**Ionisation energy, surface energy and minimum direct gap of films with (11-20) faces**

This table gives calculated values of the ionisation energy, surface energy and minimum direct gap for 12 films with (11-20) faces. The calculations used r2SCAN+rVV10 as implemented in the unnamed plane-wave code.

| crystal | crystal structure | film | ionisation energy (eV) | surface energy (J/m²) | minimum direct gap (eV) |
|---|---|---|---|---|---|
| CdPbTe2(11-20) | R-3m | 4.5 Å | 5.2 | 0.29 | 1.71 |
| SnPb2Se3(11-20) | P-3m1 | 4.3 Å | 4.8 | 0.31 | 1.66 |
| Zn2AsBr(11-20) | R3m | 8.1 Å | 5.5 | 0.35 | 1.63 |
| RbPb2AsBr2(11-20) | P-6m2 | 8.6 Å | 4.2 | 0.36 | 1.13 |
| MgZn2Te3(11-20) | P3m1 | 6.7 Å | 5.6 | 0.45 | 2.43 |
| Al2PN(11-20) | P3m1 | 8.7 Å | 5.2 | 0.52 | 1.50 |
| ZnInAsTe(11-20) | R3m | 8.6 Å | 5.3 | 0.56 | 1.41 |
| BaMg2As2(11-20) | P-3m1 | 6.7 Å | 4.0 | 0.89 | 1.28 |
| NaBiO3(11-20) | R-3 | 8.4 Å | 7.2 | 1.16 | 1.34 |
| Y2ZnNiO6(11-20) | R-3 | 10.9 Å | 6.6 | 1.57 | 0.87 |
| WSiC2(11-20) | P3m1 | 4.6 Å | 4.9 | 2.42 | 0.37 |
| ZnMoN2(11-20) | P6_3/mmc | 5.8 Å | 4.1 | 3.01 | 0.31 |

Of the crystals in the table, MgZn2Te3(11-20) has the largest minimum direct gap at 2.43 eV, and ZnMoN2(11-20) has the smallest, at 0.31 eV. The surface energy and the minimum direct gap broadly move in opposite directions: where the surface energy is higher, the minimum direct gap is mostly smaller. One counterexample is ZnInAsTe(11-20), whose surface energy of 0.56 J/m² is higher than that of RbPb2AsBr2(11-20) (0.36 J/m²), although its minimum direct gap, 1.41 eV, is larger than the 1.13 eV of RbPb2AsBr2(11-20). The same holds for MgZn2Te3(11-20) and SnPb2Se3(11-20): although MgZn2Te3(11-20) has a higher surface energy, 0.45 J/m² compared with 0.31 J/m², its minimum direct gap (2.43 eV) is larger than that of SnPb2Se3(11-20) (1.66 eV). Grouping the table shows a mean minimum direct gap of 1.85 eV among the 3 crystals that contain tellurium and of 1.12 eV among the remainder.